The table lists band gap and net spin moment per atom for 10 crystals that contain fluorine, calculated with HSE06 in the unnamed code. Relaxation of the structures was done earlier with PBE. The mean atomic mass is taken from the formula rather than computed.

| crystal | mean atomic mass (u) | band gap (eV) | net moment per atom (μB) |
|---|---|---|---|
| K2MgMnF6 (C2/m) | 27.14 | 5.34 | 0.500 |
| MnAlGaFeF10 (Cm) | 28.39 | 3.81 | 0.643 |
| NiF2 (rutile) | 32.23 | 5.94 | 0.000 |
| K4CrPtF12 (R-3m) | 35.08 | 0.00 | 0.111 |
| SrMnF4 (I4/mcm) | 36.43 | 4.80 | 0.833 |
| K4PtMoF12 (R-3m) | 37.52 | 2.27 | 0.111 |
| ZnCdCu2F8 (I422) | 38.07 | 5.03 | 0.167 |
| Mn2PF (Cm) | 39.96 | 0.00 | 0.000 |
| Rb4CrPtF12 (R-3m) | 45.38 | 0.00 | 0.111 |
| Cs2HgMoF6 (Fm-3m) | 67.63 | 0.00 | 0.200 |

Crystals whose band gap is larger tend to have a lower mean atomic mass. Compared with K4CrPtF12, ZnCdCu2F8 has a larger band gap (5.03 eV, 0.00 eV) and still a higher mean atomic mass (38.07 u, 35.08 u). The 3 crystals that contain platinum have a mean band gap of 0.76 eV, the others one of 3.56 eV.